Crystals of space group P3m1 that contain sulfur: mean nearest-neighbour distance and effective electron mass

I ran PBEsol calculations in VASP 6.6.1 on 11 crystals of space group P3m1 that contain sulfur, and the table below collects their mean nearest-neighbour distance and effective electron mass.

```
crystal       mean nearest-neighbour distance (Å)  electron mass (mₑ)
Zn2Cd2TeSe2S                               2.4921               0.075
MgZnHg2S4                                  2.4285               0.088
Zn2CdSeS2                                  2.3632               0.121
MgZn3S4                                    2.3342               0.183
MgS                                        2.4451               0.254
Cd2Pb2SeS3                                 2.6463               0.278
Mg4CdS5                                    2.4551               0.291
BePbSeS                                    2.3215               0.420
BePbS2                                     2.2896               0.473
MgCd2SnS4                                  2.5279               0.753
BaZrS3                                     2.6585               0.761
```

Of all entries, BaZrS3 shows the largest effective electron mass, 0.761 mₑ. At the other end is Zn2Cd2TeSe2S, with 0.075 mₑ. There is no evident trend connecting the effective electron mass with the mean nearest-neighbour distance in these data. For the 4 entries that contain zinc, the mean effective electron mass comes to 0.117 mₑ. For the others it is 0.461 mₑ.